# Distance to the site's neighbours and change in volume per atom across point defects in crystals that contain titanium

Below are 17 point defects in crystals that contain titanium. The distance to the site's neighbours and change in volume per atom in the table come from PET-OMat-S calculations run in UPET.

<table>
<tr><th>crystal</th><th>crystal structure</th><th>defect</th><th>mean distance to neighbours (Å)</th><th>change in volume (%)</th></tr>
<tr><td>TiNbAlC</td><td>P-6m2</td><td>Ge-doped, cell of 32 atoms</td><td>2.97</td><td>-0.58</td></tr>
<tr><td>ZrTiCN</td><td>R3m</td><td>25% Sn</td><td>2.27</td><td>3.50</td></tr>
<tr><td>TiZnCdSe4</td><td>I-4</td><td>In-doped, −3% biaxial strain in the (001) plane, cell of 35 atoms</td><td>2.63</td><td>-0.29</td></tr>
<tr><td>TiSiC2</td><td>R3m</td><td>B-doped, cell of 28 atoms</td><td>2.09</td><td>1.01</td></tr>
<tr><td>ZrTiN2</td><td>Cmmm</td><td>12.5% Sn</td><td>2.21</td><td>1.98</td></tr>
<tr><td>Ti</td><td>hcp</td><td>Ta-doped, cell of 36 atoms</td><td>2.91</td><td>0.10</td></tr>
<tr><td>TiWSi2</td><td>P-6m2</td><td>Hf-doped, cell of 36 atoms</td><td>2.68</td><td>1.02</td></tr>
<tr><td>Ti2MnNiO6</td><td>R3</td><td>Cu-doped, cell of 40 atoms</td><td>2.17</td><td>0.05</td></tr>
<tr><td>TiO2</td><td>Pbcn</td><td>12.5% Nb</td><td>2.02</td><td>2.04</td></tr>
<tr><td>Ti3V2Ge3</td><td>P6_3/mcm</td><td>Fe-doped, cell of 32 atoms</td><td>2.58</td><td>-0.51</td></tr>
<tr><td>TiPt3</td><td>Cmmm</td><td>25% Zr, −0.5% biaxial strain in the (110) plane</td><td>2.81</td><td>1.43</td></tr>
<tr><td>MgTiGeO5</td><td>Amm2</td><td>Ag-doped, cell of 48 atoms</td><td>2.33</td><td>1.92</td></tr>
<tr><td>TiSi6C7</td><td>R3m</td><td>5.56% Al</td><td>2.01</td><td>0.85</td></tr>
<tr><td>HfTiSi2</td><td>Pmc2_1</td><td>25% Ta</td><td>2.71</td><td>-0.03</td></tr>
<tr><td>Ti2In5</td><td>P4/mbm</td><td>25% Zr</td><td>3.11</td><td>2.42</td></tr>
<tr><td>Ti2CN</td><td>Imm2</td><td>12.5% O</td><td>2.22</td><td>0.12</td></tr>
<tr><td>Zr2Ti3N5</td><td>R-3m</td><td>V-doped, cell of 40 atoms</td><td>2.15</td><td>-0.37</td></tr>
</table>

The extremes of the distance to the site's neighbours are Ti2In5 with 25% Zr at 3.11 Å and TiSi6C7 with 5.56% Al at 2.01 Å. In this table the change in volume per atom and the distance to the site's neighbours show no clear relation.